The following table contains calculated maximum shift of a host atom and gap between filled and empty levels for 12 oxygen vacancies. All calculations used LDA and were run in VASP.

\begin{tabular}{lrrrr}
\hline
crystal & crystal structure & defect & max. shift of a host atom (Å) & gap between filled and empty levels (eV) \\
\hline
Ba2SrTi3O9 & P4mm & O vacancy (site 6 of 6), cell of 29 atoms & 0.216 & 0.000 \\
Mg2PtO4 & Imma & O vacancy (next to 2 Mg and 2 Pt), cell of 27 atoms & 0.100 & 0.585 \\
MgSn2O4 & Imma & O vacancy (3-fold site), cell of 27 atoms & 0.416 & 0.602 \\
Y3ScO6 & R3 & O vacancy (site 1 of 2), cell of 29 atoms & 0.118 & 1.044 \\
Li2TaSbO6 & R3 & O vacancy (site 2 of 2), cell of 39 atoms & 0.424 & 1.689 \\
HfSnO4 & P2\_1/m & O vacancy (next to 1 Hf and 3 Sn), cell of 23 atoms & 0.479 & 1.801 \\
SiGeSn2O8 & C2/m & O vacancy (next to 1 Ge and 2 Sn), cell of 35 atoms & 0.270 & 1.872 \\
Ga3InGeO8 & Cm & O vacancy (site 2 of 8), cell of 25 atoms & 0.245 & 1.952 \\
Sc2AlGaO6 & R3 & O vacancy (site 1 of 2), cell of 39 atoms & 0.533 & 2.578 \\
CsAlO2 & Fd-3m & O vacancy, cell of 31 atoms & 0.168 & 3.127 \\
LiAlO2 & R-3m & O vacancy, cell of 27 atoms & 0.062 & 4.256 \\
SiO2 & P3\_121 & O vacancy, cell of 26 atoms & 0.669 & 5.412 \\
\hline
\end{tabular}

The O vacancy in SiO2 shows the largest maximum shift of a host atom of all entries, 0.669 Å. At the other end of the range lies the O vacancy in LiAlO2, with 0.062 Å. The data do not reveal any clear connection between the gap between filled and empty levels and the maximum shift of a host atom.